Results for crystals that contain lead: band gap and formation energy

The table below lists the band gap and formation energy of 10 crystals that contain lead, calculated with r2SCAN in VASP 6.6.1.

| crystal | structure | band gap (eV) | formation energy (eV/atom) |
|---|---|---|---|
| GeSn3Pb3 | Cm | 0.0 | 0.131 |
| Rb2Pb3Bi | R-3m | 0.0 | -0.309 |
| SnPbSe2 | P4/mmm | 0.0 | -0.555 |
| Ag2GePbTe4 | Ama2 | 0.8 | -0.167 |
| Cu3Pb | I4/mmm | 0.0 | 0.262 |
| Ag2GePbO4 | P-6m2 | 0.6 | -0.689 |
| ZrTiPb2O6 | I4/m | 2.5 | -2.652 |
| BaHf2PbO6 | Pmm2 | 4.1 | -3.285 |
| CsPbICl2 | P4/mmm | 1.9 | -1.589 |
| CdCu2PbTe4 | I-42m | 0.0 | -0.241 |

A comparison of group means shows that the 3 crystals that contain oxygen average 2.4 eV in band gap, and the others 0.4 eV. Crystals with a larger band gap tend to have a lower formation energy, although the relation is not strict. A counterexample is provided by Ag2GePbTe4 and SnPbSe2. The former has the larger band gap, 0.8 eV as opposed to 0.0 eV, but the higher formation energy, -0.167 eV/atom as opposed to -0.555 eV/atom.